# Data on films with (110) faces: mean nearest-neighbour distance, ionisation energy and minimum direct gap

All mean nearest-neighbour distance, ionisation energy and minimum direct gap values for the 15 films with (110) faces below were calculated in the unnamed plane-wave code at the r2SCAN+rVV10 level.

```
crystal          crystal structure                    film  mean nearest-neighbour distance (Å)  ionisation energy (eV)  minimum direct gap (eV)
PbS(110)                 rock salt                  10.4 Å                                 2.85                    4.44                    0.197
Cs2PtI2Br4(110)                  –   8 Å, I at the surface                                 2.80                    5.86                    1.056
PbTe(110)                rock salt                  13.5 Å                                 3.07                    4.91                    1.087
PbSe(110)                rock salt                  13.2 Å                                 2.88                    4.77                    1.161
Pb7SeS6(110)                  C2/m                   8.3 Å                                 2.71                    4.87                    1.442
HgZnTe2(110)                 I-42d                   8.9 Å                                 2.64                    5.28                    1.485
Cs2PtBr6(110)                    –  8 Å, Br at the surface                                 2.75                    6.67                    1.847
Cs2PtBr4F2(110)                  –   8 Å, F at the surface                                 2.47                    6.07                    1.940
GaP(110)               zinc blende                  15.6 Å                                 2.34                    5.55                    1.965
TiO2(110)                   rutile                  12.9 Å                                 1.86                    7.72                    2.478
MgZnTe2(110)                 I-42d                  11.1 Å                                 2.64                    5.74                    2.638
BeO(110)                  P4_2/mnm                  11.4 Å                                 1.55                    5.24                    2.737
Ba2YNbO6(110)                Fm-3m                  12.0 Å                                 2.15                    5.44                    2.842
AlN(110)               zinc blende                  13.9 Å                                 1.86                    5.82                    3.399
Cs3AlF6(110)                 Fm-3m                   6.5 Å                                 2.13                    6.62                    5.726
```

Of all the crystals in the table, PbTe(110) shows the largest mean nearest-neighbour distance (3.07 Å) and BeO(110) the smallest (1.55 Å). The mean nearest-neighbour distance and the minimum direct gap tend to move in opposite directions: where the mean nearest-neighbour distance is larger, the minimum direct gap is mostly smaller.

Cs3AlF6(110) and BeO(110) go against this: Cs3AlF6(110) has the larger mean nearest-neighbour distance of the two (2.13 Å against 1.55 Å), yet its minimum direct gap is larger (5.726 eV against 2.737 eV). Ba2YNbO6(110) and Cs3AlF6(110) nearly match in mean nearest-neighbour distance, at 2.15 Å and 2.13 Å, but not in minimum direct gap, where they give 2.842 eV and 5.726 eV.